### Calculated mean nearest-neighbour distance, layer spacing and energy above the bulk for sheets that contain cadmium

The table lists the mean nearest-neighbour distance, layer spacing and energy above the bulk of 9 sheets that contain cadmium, calculated with SevenNet-0+D3(BJ) in SevenNet.

| crystal | form | mean nearest-neighbour distance (Å) | layer spacing (Å) | energy above the bulk (J/m²) |
|---|---|---|---|---|
| CdI2 | 2 layers | 3.0029 | 6.86 | 0.220 |
| ZnCdBr4 | 2 layers | 2.6710 | 6.30 | 0.183 |
| CdCl2 | 4 layers | 2.6601 | 5.93 | 0.185 |
| CdGeBr6 | 3 layers | 2.5504 | 6.30 | 0.162 |
| Cd2PCl | 3 layers | 2.5375 | 7.08 | 0.247 |
| CdPSe3 | 2 layers | 2.3299 | 6.41 | 0.326 |
| In2Cd2O5 | 2 layers | 2.2460 | 12.46 | 0.393 |
| ZnCdP2S6 | 2 layers | 2.1491 | 6.43 | 0.300 |
| CdI2O6 | 2 layers | 1.9052 | 8.56 | 0.863 |

A larger mean nearest-neighbour distance tends to go with a lower energy above the bulk. One exception is CdI2 compared with CdGeBr6: a larger mean nearest-neighbour distance (3.0029 Å against 2.5504 Å), but a higher energy above the bulk (0.220 J/m² against 0.162 J/m²). CdI2 has the largest mean nearest-neighbour distance in the table, 3.0029 Å, and CdI2O6 the smallest mean nearest-neighbour distance, 1.9052 Å.